## Poisson's ratio, shear modulus and density for a set of crystals of three elements

This table holds 8 crystals of three elements. The Poisson's ratio, shear modulus and density shown for each were calculated with PET-OMat-S+D3(BJ) in UPET.

```json
[
  {"crystal": "WSeS", "structure": "P-6m2", "Poisson's ratio": 0.22, "shear modulus (GPa)": 39, "density (g/cm³)": 8.7},
  {"crystal": "TiPdGe", "structure": "half-Heusler", "Poisson's ratio": 0.34, "shear modulus (GPa)": 55, "density (g/cm³)": 7.4},
  {"crystal": "Zr3Ge3N8", "structure": "Imm2", "Poisson's ratio": 0.32, "shear modulus (GPa)": 74, "density (g/cm³)": 5.9},
  {"crystal": "Sn3SeS5", "structure": "R3", "Poisson's ratio": 0.25, "shear modulus (GPa)": 16, "density (g/cm³)": 4.7},
  {"crystal": "Al3SbAs2", "structure": "C222", "Poisson's ratio": 0.28, "shear modulus (GPa)": 35, "density (g/cm³)": 3.9},
  {"crystal": "Mg3Te2Se", "structure": "P3m1", "Poisson's ratio": 0.37, "shear modulus (GPa)": 12, "density (g/cm³)": 3.7},
  {"crystal": "Mg2SeS", "structure": "P-4m2", "Poisson's ratio": 0.36, "shear modulus (GPa)": 16, "density (g/cm³)": 2.8},
  {"crystal": "AlBP2", "structure": "P-6m2", "Poisson's ratio": 0.38, "shear modulus (GPa)": 12, "density (g/cm³)": 2.2}
]
```

I see a tendency for density and shear modulus to go up together, with some exceptions. Compare WSeS with Zr3Ge3N8: with density values of 8.7 g/cm³ and 5.9 g/cm³, the density of WSeS is higher. Its shear modulus, however, is lower, at 39 GPa against 74 GPa.